For 11 crystals that contain arsenic, minimum direct gaps were calculated with PBE0@PBE, using GPAW. The results are tabulated below. Structures were relaxed beforehand with PBE. Mean atomic mass follows directly from composition and needs no calculation.

| crystal | mean atomic mass (u) | minimum direct gap (eV) |
|---|---|---|
| LiAsO2 (R-3m) | 28.46 | 3.31 |
| Al2AsP (Cm) | 39.96 | 3.13 |
| Al2GaAsP2 (P3m1) | 43.43 | 3.04 |
| Al3Ga2As2P3 (Imm2) | 46.32 | 2.94 |
| AgHgAsS3 (Cc) | 79.93 | 2.91 |
| Ga5AsP4 (Cm) | 54.74 | 2.70 |
| NaMgAs (P4/nmm) | 40.74 | 2.29 |
| Al5GaSb2As4 (P1) | 62.32 | 2.17 |
| GaAlAs2 (R3m) | 61.64 | 1.96 |
| Al3SbAsP (P3m1) | 51.43 | 1.96 |
| AlGa5As6 (R3) | 68.76 | 1.70 |

At the top of the minimum direct gap range is LiAsO2 with 3.31 eV. At the bottom is AlGa5As6 with 1.70 eV. A higher mean atomic mass generally goes with a smaller minimum direct gap, though not in every case.

AgHgAsS3 and Al3SbAsP break the pattern. Mean atomic mass: 79.93 u for AgHgAsS3, 51.43 u for Al3SbAsP. Minimum direct gap: 2.91 eV for AgHgAsS3, 1.96 eV for Al3SbAsP, so the minimum direct gap of AgHgAsS3 is larger. Al2AsP (39.96 u) and NaMgAs (40.74 u) are close in mean atomic mass, yet their minimum direct gap is 3.13 eV and 2.29 eV.